Table of change in volume per atom, substitution energy and distance to the site's neighbours for arsenic-doped crystals that contain tellurium

Calculations with r2SCAN in the unnamed plane-wave code gave the change in volume per atom, substitution energy and distance to the site's neighbours of 15 arsenic-doped crystals that contain tellurium. These values are collected in the table.

<table>
<tr><th>crystal</th><th>crystal structure</th><th>defect</th><th>change in volume (%)</th><th>substitution energy (eV)</th><th>mean distance to neighbours (Å)</th></tr>
<tr><td>ZnHg2Te3</td><td>Cm</td><td>As-doped, cell of 24 atoms</td><td>-2.36</td><td>0.96</td><td>2.5352</td></tr>
<tr><td>CdHg2Te3</td><td>P3m1</td><td>As-doped, cell of 24 atoms</td><td>-2.30</td><td>1.02</td><td>2.5797</td></tr>
<tr><td>ScInTe2</td><td>R3m</td><td>As-doped, cell of 28 atoms</td><td>-1.95</td><td>0.77</td><td>2.7471</td></tr>
<tr><td>ZnAg2GeTe4</td><td>I-4</td><td>As-doped, cell of 32 atoms</td><td>-1.70</td><td>0.97</td><td>2.4825</td></tr>
<tr><td>CdCu2SnTe2Se2</td><td>Fmm2</td><td>As-doped, cell of 32 atoms</td><td>-1.52</td><td>0.65</td><td>2.4671</td></tr>
<tr><td>Sn3Te2Se</td><td>P-3m1</td><td>As-doped, cell of 24 atoms</td><td>-1.36</td><td>0.71</td><td>2.9440</td></tr>
<tr><td>MgHgTe2</td><td>I-42d</td><td>As-doped, cell of 40 atoms</td><td>-1.13</td><td>1.56</td><td>2.5711</td></tr>
<tr><td>GeSnSb2Te5</td><td>Cm</td><td>As-doped, cell of 36 atoms</td><td>-0.93</td><td>0.92</td><td>2.8389</td></tr>
<tr><td>Pb4TeSeS2</td><td>R3m</td><td>As-doped, cell of 32 atoms</td><td>-0.92</td><td>1.71</td><td>2.9939</td></tr>
<tr><td>Bi2TeO2</td><td>I4/mmm</td><td>As-doped, cell of 25 atoms</td><td>-0.75</td><td>1.64</td><td>3.7178</td></tr>
<tr><td>Cd3TeSe2</td><td>P3m1</td><td>As-doped, cell of 54 atoms</td><td>-0.15</td><td>2.00</td><td>2.5738</td></tr>
<tr><td>ReMoTe2S2</td><td>Imm2</td><td>As-doped, cell of 24 atoms</td><td>0.28</td><td>1.49</td><td>2.4796</td></tr>
<tr><td>CdHgTeS</td><td>P-4m2</td><td>As-doped, cell of 32 atoms</td><td>0.28</td><td>1.46</td><td>2.5822</td></tr>
<tr><td>Sr5TeSe4</td><td>I4/m</td><td>As-doped, cell of 40 atoms</td><td>0.31</td><td>3.07</td><td>3.2020</td></tr>
<tr><td>Ga2Ag2TeS3</td><td>C2</td><td>As-doped, cell of 32 atoms</td><td>0.65</td><td>1.69</td><td>2.4754</td></tr>
</table>

For As-doped Bi2TeO2, the distance to the site's neighbours is 3.7178 Å. No other crystal here reaches that. At the other end stands As-doped CdCu2SnTe2Se2, with 2.4671 Å. The distance to the site's neighbours and the substitution energy are not clearly related here. As-doped CdHg2Te3 and As-doped Cd3TeSe2 have nearly the same distance to the site's neighbours, 2.5797 Å and 2.5738 Å. Their substitution energy differs clearly, 1.02 eV against 2.00 eV.

No charged defects are included. The energies are for atom exchange with the pure elements.